This entry collects the outward shift of the neighbours, maximum shift of a host atom and defect formation energy of 12 point defects in crystals that contain zinc. All values come from PET-MAD-S 1.6+D3(BJ) calculations run in UPET.

\begin{tabular}{lrrrrr}
\hline
crystal & crystal structure & defect & mean outward shift of neighbours (Å) & max. shift of a host atom (Å) & defect formation energy (eV) \\
\hline
Zn4TeSe2S & P3m1 & Te vacancy, cell of 31 atoms & -0.35 & 0.68 & 2.93 \\
ZnCd2HgS4 & P3m1 & S vacancy (next to 1 Cd and 3 Hg), cell of 31 atoms & -0.32 & 0.62 & 1.72 \\
ZnHgSeS & P3m1 & Hg vacancy (next to 3 S and 1 Se), cell of 31 atoms & -0.27 & 0.33 & 1.82 \\
Zn2SiGeAs4 & I-4 & Zn vacancy (site 1 of 2), cell of 39 atoms & -0.23 & 0.24 & 2.03 \\
TiZn & CsCl type & Ti vacancy, cell of 31 atoms & -0.21 & 0.21 & 1.35 \\
ZnSnSe2 & R3m & Sn-on-Se antisite (next to 3 Sn), cell of 28 atoms & -0.16 & 0.16 & 1.91 \\
ZnCdTe2 & Cm & Te vacancy (site 4 of 4), cell of 31 atoms & -0.15 & 0.93 & 3.06 \\
NaScZn4As4 & P2/m & Zn vacancy (7-fold site), cell of 29 atoms & -0.11 & 0.20 & 1.79 \\
Zn5CdTe6 & Cm & Te vacancy (site 1 of 6), cell of 23 atoms & -0.09 & 1.14 & 3.59 \\
Zn6SeS5 & P3m1 & Zn vacancy (site 6 of 6), cell of 35 atoms & -0.05 & 0.11 & 4.68 \\
Zn2TeSe & P3m1 & Se-on-Zn antisite (next to 1 Se and 3 Te), cell of 36 atoms & 0.16 & 0.36 & 3.15 \\
Mg3Zn2S5 & I4/mmm & S vacancy (next to 5 Mg and 1 Zn), cell of 49 atoms & 0.23 & 0.25 & 3.59 \\
\hline
\end{tabular}

There is a broad tendency for the outward shift of the neighbours to follow the defect formation energy, so that a higher defect formation energy mostly comes with a larger outward shift of the neighbours. Compare the Te vacancy in Zn4TeSe2S with the Ti vacancy in TiZn. The former has the higher defect formation energy, 2.93 eV against 1.35 eV, but its outward shift of the neighbours is smaller, −0.35 Å against −0.21 Å. The defect energies are for neutral defects, where atoms are exchanged with the pure elements.